Density and mean nearest-neighbour distance of crystals that contain selenium

The table lists density and mean nearest-neighbour distance for 10 crystals that contain selenium, calculated with PET-OMAD-S in UPET 0.3.1. Mean atomic mass is fixed by the formula, so it is not a result of these calculations.

\begin{tabular}{lrrr}
\hline
crystal & mean atomic mass (u) & density (g/cm³) & mean nearest-neighbour distance (Å) \\
\hline
PbSe (Cmcm) & 143 & 8.2 & 3.07 \\
MgGeSe3 (R3c) & 67 & 5.0 & 2.49 \\
MgZn3Cd2Se3S3 (P31m) & 65 & 4.7 & 2.43 \\
CdPb2SeS2 (I4/mmm) & 112 & 7.5 & 2.80 \\
Zn2Be2Te2SeS (P3m1) & 64 & 4.9 & 2.36 \\
Cd5Se2S3 (R3m) & 82 & 5.2 & 2.54 \\
Cd3HgSe4 (R3m) & 107 & 6.3 & 2.64 \\
CaCo2Se4 (spinel) & 68 & 5.4 & 2.45 \\
Cd2HgTe2Se (P3m1) & 127 & 6.5 & 2.73 \\
ScInSeO2 (P2/m) & 54 & 5.4 & 2.17 \\
\hline
\end{tabular}

- The mean atomic mass and the density tend to rise together: a higher mean atomic mass mostly comes with a higher density.
- Compare MgGeSe3 and ScInSeO2: the mean atomic mass is higher for MgGeSe3 (67 u, against 54 u), but the density is lower (5.0 g/cm³, against 5.4 g/cm³).
- More room per atom explains why MgGeSe3 is less dense than ScInSeO2 even with heavier atoms: the volume per atom is 22.343 Å³ for MgGeSe3 and 16.615 Å³ for ScInSeO2.
- The highest density belongs to PbSe (8.2 g/cm³), the lowest to MgZn3Cd2Se3S3 (4.7 g/cm³).